VASP calculations at the PBEsol level supplied the effective hole mass, volume per atom and effective electron mass of the 11 crystals of four elements collected here.

| crystal | structure | hole mass (mₑ) | volume per atom (Å³) | electron mass (mₑ) |
|---|---|---|---|---|
| Cd6Te2Se3S | Cm | 0.16 | 29.479 | 0.1 |
| Zn6Te3Se2S | P3m1 | 0.22 | 24.589 | 0.1 |
| Mg2Cd2Te3S | Pmm2 | 0.54 | 30.920 | 0.1 |
| Mg3Cd5SeS7 | P3m1 | 0.43 | 24.371 | 0.2 |
| Mg5Zn3Se4S4 | Cm | 0.51 | 22.898 | 0.2 |
| NaHfCu3Se4 | P-43m | 0.67 | 22.924 | 0.3 |
| YSc2Al2N5 | R-3m | 0.43 | 10.644 | 0.3 |
| YZnGaO4 | R3m | 1.61 | 12.253 | 0.3 |
| NaPCO | R3m | 1.25 | 20.745 | 1.5 |
| Li12WMoN8 | P-4m2 | 1.41 | 9.737 | 2.7 |
| GaTlBi2O6 | P-6m2 | 1.43 | 14.828 | 3.3 |

Crystals with a larger effective electron mass tend to have a smaller volume per atom. NaPCO and YSc2Al2N5 do not fit the pattern. The effective electron mass of NaPCO, 1.5 mₑ, is larger than that of YSc2Al2N5, 0.3 mₑ, but its volume per atom is larger: 20.745 Å³ versus 10.644 Å³. A mean volume per atom of 26.451 Å³ for the 5 crystals that contain sulfur stands against 15.188 Å³ for all the others. At the top stands Mg2Cd2Te3S, whose volume per atom of 30.920 Å³ is the largest in the table. At the other end lies Li12WMoN8, at 9.737 Å³.